Here are the mean nearest-neighbour distance, density and density of states near the Fermi level for 7 crystals of space group P4mm that contain oxygen. All values were calculated with r2SCAN, using GPAW.

```
crystal	mean nearest-neighbour distance (Å)	density (g/cm³)	DOS within 0.2 eV of the Fermi level (states/eV per atom)
NbSnPb2O6	2.078	8.301	0.1
KSnO3	2.145	4.173	1.0
MgCdCu2O4	1.993	5.126	0.2
NaTiO3	1.960	3.016	0.6
BaSrPb2O6	2.280	7.899	0.1
LiSnO3	2.027	4.385	0.7
KTiO3	2.018	3.018	0.5
```

As a rule, a higher density of states near the Fermi level goes with a lower density in this table, with some exceptions. Compare KSnO3 and NaTiO3: the density of states near the Fermi level is higher for KSnO3 (1.0 states/eV per atom, against 0.6 states/eV per atom), but the density is higher (4.173 g/cm³, against 3.016 g/cm³). The same happens with LiSnO3 and KTiO3. Although LiSnO3 has a higher density of states near the Fermi level than KTiO3 (0.7 states/eV per atom versus 0.5 states/eV per atom), it has a density of 4.385 g/cm³, which is higher than the 3.018 g/cm³ found for KTiO3.